Calculated formation energy and mean nearest-neighbour distance of crystals that contain sulfur

Calculated values of formation energy and mean nearest-neighbour distance are given below for 8 crystals that contain sulfur. All calculations used MACE-MPA-0 and were run in MACE.

```
crystal      structure  formation energy (eV/atom)  mean nearest-neighbour distance (Å)
Sn2Sb2Te3S2         Cm                     -0.2019                                2.800
MnGe3S4           Pmmm                     -0.2784                                2.653
CdSnS2            R-3m                     -0.4509                                2.811
MgSnPbS3          P3m1                     -0.7335                                2.809
Na2GeS3         Cmc2_1                     -0.8421                                2.414
ZrS2            Pca2_1                     -1.3992                                2.533
ZrS2            P2_1/c                     -1.4330                                2.579
Sr2ZrHfS2O4       I4/m                     -2.8142                                2.341
```

At the top of the range for formation energy is Sn2Sb2Te3S2, with -0.2019 eV/atom. At the bottom is Sr2ZrHfS2O4, with -2.8142 eV/atom. A larger mean nearest-neighbour distance tends to go with a higher formation energy, although not in every case. This does not hold for every pair. CdSnS2 has the larger mean nearest-neighbour distance (2.811 Å against 2.800 Å for Sn2Sb2Te3S2), yet its formation energy is lower: -0.4509 eV/atom against -0.2019 eV/atom.

Calculations of this kind do not show whether all of these crystals can be made, and some exist only on paper.